Here we look at 9 films with (11-20) faces. The table shows their band gap, ionisation energy and electron affinity. We calculated these values with PBE+D3(BJ), using VASP. Before these calculations, the structures were relaxed. The method used for that step was PBEsol.

| crystal | crystal structure | film | band gap (eV) | ionisation energy (eV) | electron affinity (eV) |
|---|---|---|---|---|---|
| MgSnN2(11-20) | R3m | 3.4 Å | 1.18 | 5.35 | 4.16 |
| GaAlSb2(11-20) | R3m | 4.3 Å | 1.18 | 4.94 | 3.76 |
| CsKBr2(11-20) | P-3m1 | 9.4 Å | 4.06 | 5.73 | 1.67 |
| AlGa2As3(11-20) | P3m1 | 6.0 Å | 0.23 | 5.10 | 4.87 |
| GaCuTeS(11-20) | R3m | 7.9 Å | 0.73 | 4.79 | 4.06 |
| CaGe2(11-20) | P6_3mc | 8.0 Å | 0.39 | 4.15 | 3.76 |
| LaAgO2(11-20) | R-3m | 7.6 Å | 2.53 | 4.20 | 1.68 |
| GaP(11-20) | wurtzite | 5.7 Å | 1.09 | 5.65 | 4.56 |
| Zn3BeSeS3(11-20) | P3m1 | 5.6 Å | 2.68 | 6.07 | 3.38 |

- A pattern appears when we sort by band gap. As the band gap becomes larger, the electron affinity mostly becomes smaller. Some crystals may break the pattern.
- Not every crystal follows this trend. Compare MgSnN2(11-20) with CaGe2(11-20). MgSnN2(11-20) has the larger band gap of the two, 1.18 eV against 0.39 eV. Yet its electron affinity is larger, 4.16 eV against 3.76 eV.
- Let us start with the electron affinity. AlGa2As3(11-20) has the largest electron affinity in the table, at 4.87 eV. CsKBr2(11-20) has the smallest, at 1.67 eV.
- Take the 4 crystals that contain gallium. Their electron affinity averages 4.31 eV. The other crystals average 2.93 eV.